Densities of states near the Fermi level of crystals with the rock-salt structure

This table contains 7 crystals with the rock-salt structure with their densities of states near the Fermi level, calculated with PBEsol in Elk. The calculations use structures previously relaxed with LDA. The mean atomic mass is not a calculated result. It follows from the chemical formula.

```
crystal,DOS within 0.2 eV of the Fermi level (states/eV per atom),mean atomic mass (u)
HfN,0.29,96
MnSe,0.65,67
NbN,0.42,53
ZrN,0.32,53
MnS,0.71,43
TiN,0.39,31
ScN,0.03,29
```

Across the listed crystals, mean atomic mass and density of states near the Fermi level vary without a clear connection. The highest density of states near the Fermi level in the table is that of MnS (0.71 states/eV per atom), the lowest that of ScN (0.03 states/eV per atom).